For 10 crystals that contain potassium, the table gives the maximum atomic spin moment, formation energy and volume per atom that PBE+U calculations in VASP yield.

```
crystal              max. spin moment of an atom (μB)  formation energy (eV/atom)  volume per atom (Å³)
KTlCoO2 (C2/c)                                    2.6                      -1.175                  25.8
KHf2NiF11 (C2/m)                                  1.9                      -3.683                  15.3
K2LiFeO3 (Cmme)                                   4.1                      -1.765                  15.3
KNb3Co2O10 (P4/mmm)                               2.7                      -2.270                  14.7
K2NaFe2F7 (Ccce)                                  3.8                      -2.799                  15.3
Rb2KFeF5 (P4/mbm)                                 3.8                      -2.762                  20.5
KVSn3O8 (Cm)                                      1.9                      -2.193                  13.9
K2MnC2O6 (Fdd2)                                   4.6                      -2.086                  16.4
K2V2Sb2O7 (P-3m1)                                 1.8                      -2.091                  20.2
CsKMnF6 (Cmcm)                                    3.0                      -2.904                  17.8
```

Of all entries, K2MnC2O6 has the largest maximum atomic spin moment, at 4.6 μB, and K2V2Sb2O7 the smallest maximum atomic spin moment, at 1.8 μB. In this table, the formation energy and the maximum atomic spin moment show no clear relation.